### Band gaps of crystals that contain magnesium

The following table contains band gaps for 9 crystals that contain magnesium. The values were calculated with Quantum ESPRESSO at the PBEsol level. No calculation is required for the mean atomic mass, which is determined by the formula.

| crystal | band gap (eV) | mean atomic mass (u) |
|---|---|---|
| MgAl2O4 (R3m) | 4.51 | 20 |
| MgSc2ZnAl2O8 (Imm2) | 3.78 | 26 |
| MgZn4O5 (R-3m) | 1.37 | 37 |
| Mg4GaSb (R-3m) | 0.00 | 48 |
| Mg2MnSe3 (Immm) | 0.93 | 57 |
| MgCd3S4 (R3m) | 1.31 | 61 |
| MgGePb2N4 (Ama2) | 0.00 | 71 |
| MgHgS2 (P6_3mc) | 0.67 | 72 |
| MgHg3Te2Se2 (P3m1) | 0.00 | 130 |

The band gap is mostly smaller where the mean atomic mass is higher. An exception is formed by MgCd3S4 and Mg4GaSb: the mean atomic mass of MgCd3S4 (61 u) is higher than that of Mg4GaSb (48 u), yet its band gap (1.31 eV) is larger than that of Mg4GaSb (0.00 eV). A mean band gap of 3.22 eV is found for the 3 crystals that contain oxygen, compared with 0.49 eV for the remainder.